The table lists the band gaps of 13 crystals that contain bismuth, as calculated with HSE06+D3(BJ) in VASP. The calculations were based on structures previously relaxed with r2SCAN+D3(BJ). Values of the mean atomic mass derive from the formula rather than from the calculations.

| crystal | mean atomic mass (u) | band gap (eV) |
|---|---|---|
| BiTeI (P3m1) | 154 | 1.7 |
| BiSbTe3 (P2/m) | 143 | 0.6 |
| Bi2TeSe2 (Cm) | 141 | 0.6 |
| Bi2TeSe2 (C2/m) | 141 | 0.8 |
| Bi2Se3 (R3m) | 131 | 0.7 |
| Bi2Se3 (R-3m) | 131 | 0.8 |
| In5BiTe9 (Cm) | 129 | 0.5 |
| Bi3SbTe3SeS2 (Cm) | 127 | 0.6 |
| GeSnBi4Se8 (Cm) | 119 | 0.2 |
| Bi3SbSe4S2 (Cm) | 113 | 0.8 |
| Bi2S3 (Pnnm) | 103 | 1.2 |
| BiP5 (Cm) | 61 | 0.6 |
| Ge3Bi2O9 (P6_3/m) | 56 | 4.5 |

Ge3Bi2O9 has the largest band gap of the table, 4.5 eV, and GeSnBi4Se8 the smallest, 0.2 eV. Sorting by the band gap does not bring the mean atomic mass into any recognisable order.